Using VASP at the PBE level, we obtain the longitudinal speed of sound, Young's modulus, mean nearest-neighbour distance and density of 10 crystals that contain cadmium, listed in the table.

```
crystal,structure,longitudinal speed of sound (km/s),Young's modulus (GPa),mean nearest-neighbour distance (Å),density (g/cm³)
CdAl2O4,spinel,7.261,181.0,1.9861,5.025
TaCdO3,cubic perovskite,5.634,161.3,2.1811,8.671
CdSnO3,R-3,5.191,111.9,2.1185,6.810
Li4Zn3CdP4,P-43m,5.666,110.8,2.5040,3.822
Li4Zn3CdAs4,P-43m,4.620,89.1,2.5985,4.732
MgCdGe2As4,I-4,4.299,66.3,2.5226,4.661
Zn2Cd2SeS3,P3m1,4.322,57.7,2.4606,4.598
Cd3SnTe4,P4/mmm,3.293,54.9,3.0547,6.756
RbCdCl3,cubic perovskite,3.747,34.6,2.8599,3.428
Cd3Hg2Te5,R3m,2.868,33.7,2.8714,6.255
```

CdAl2O4 has the highest longitudinal speed of sound in the table (7.261 km/s), and Cd3Hg2Te5 has the lowest longitudinal speed of sound (2.868 km/s). In most cases a higher longitudinal speed of sound comes with a higher Young's modulus. A comparison of Li4Zn3CdP4 and TaCdO3 runs against this tendency. Li4Zn3CdP4 has the higher longitudinal speed of sound of the two (5.666 km/s against 5.634 km/s), while its Young's modulus (110.8 GPa) is lower than that of TaCdO3 (161.3 GPa). The 3 crystals that contain oxygen have a mean longitudinal speed of sound of 6.029 km/s, and the others have one of 4.116 km/s.